# Crystals of space group R3m that contain sulfur: mean nearest-neighbour distance and density

The calculations cover 11 crystals of space group R3m that contain sulfur. They were run with Stillinger-Weber in LAMMPS. The table collects the resulting mean nearest-neighbour distance and density.

| crystal | mean nearest-neighbour distance (Å) | density (g/cm³) |
|---|---|---|
| Zn3Cd2S5 | 2.372 | 4.454 |
| Zn2Cd3S5 | 2.417 | 4.608 |
| Zn3Cd2SeS4 | 2.391 | 4.718 |
| ZnCd4Se2S3 | 2.515 | 5.138 |
| Cd4TeSeS2 | 2.574 | 5.414 |
| Cd5Te4S | 2.713 | 5.732 |
| Cd3Hg2SeS4 | 2.539 | 6.153 |
| Cd3Hg2Se2S3 | 2.548 | 6.318 |
| CdHgSeS | 2.552 | 6.677 |
| CdHg3S4 | 2.533 | 6.979 |
| Hg5Te2S3 | 2.585 | 7.992 |

The density is highest for Hg5Te2S3 (7.992 g/cm³). It is lowest for Zn3Cd2S5 (4.454 g/cm³). The density and the mean nearest-neighbour distance tend to go together. A higher density mostly comes with a larger mean nearest-neighbour distance. Compare CdHg3S4 with Cd4TeSeS2. The density of CdHg3S4 is higher, 6.979 g/cm³ against 5.414 g/cm³. But the mean nearest-neighbour distance of CdHg3S4 is smaller, 2.533 Å against 2.574 Å. Among the crystals that contain mercury, 5 in all, the mean density is 6.824 g/cm³. Among the remaining ones it is 5.011 g/cm³.